The table below lists the ionisation energy, electron affinity, surface energy and minimum direct gap of 11 films that contain hafnium. I calculated all values with LDA in GPAW.

```
crystal          crystal structure    film  ionisation energy (eV)  electron affinity (eV)  surface energy (J/m²)  minimum direct gap (eV)
HfGeO4(100)                   Cmmm   6.5 Å                   8.360                    6.56                    1.0                     1.80
HfSnO4(100)                   Cmmm  10.1 Å                   7.592                    6.32                    1.3                     1.35
Hf3TiO8(010)                  Immm  10.0 Å                   7.500                    5.30                    1.4                     2.30
HfTiO4(010)                     Pc   4.9 Å                   8.093                    4.65                    1.1                     3.44
HfSnS3(010)                   Pnma   3.7 Å                   6.396                    4.47                    0.5                     1.95
HfWO4(001)                  P2_1/c   5.1 Å                   4.773                    3.84                    1.2                     1.00
HfSiC2(11-20)                 P3m1   6.7 Å                   4.060                    2.93                    1.8                     1.18
CaHfO2F2(11-20)                R3m   5.5 Å                   7.296                    2.88                    1.0                     4.45
ZrHfO4(100)                   Pmmn   7.1 Å                   6.019                    2.60                    1.4                     3.49
HfO2(100)                 P4_2/nmc   3.5 Å                   6.319                    2.54                    1.2                     3.83
SrHfN2(11-20)                 R-3m   8.2 Å                   2.834                    2.45                    1.9                     0.39
```

A larger electron affinity usually goes with a higher ionisation energy here. The tendency does not hold for HfSiC2(11-20) and HfO2(100). The electron affinity of HfSiC2(11-20) is 2.93 eV and that of HfO2(100) is 2.54 eV, but the ionisation energy of HfSiC2(11-20), 4.060 eV, is lower than the 6.319 eV of HfO2(100). The same kind of exception occurs with HfWO4(001) and CaHfO2F2(11-20). Although HfWO4(001) has a larger electron affinity (3.84 eV, versus 2.88 eV for CaHfO2F2(11-20)), its ionisation energy is lower, namely 4.773 eV versus 7.296 eV. The electron affinity of HfSiC2(11-20) (2.93 eV) is close to that of CaHfO2F2(11-20) (2.88 eV). Their ionisation energies, however, differ clearly, at 4.060 eV and 7.296 eV.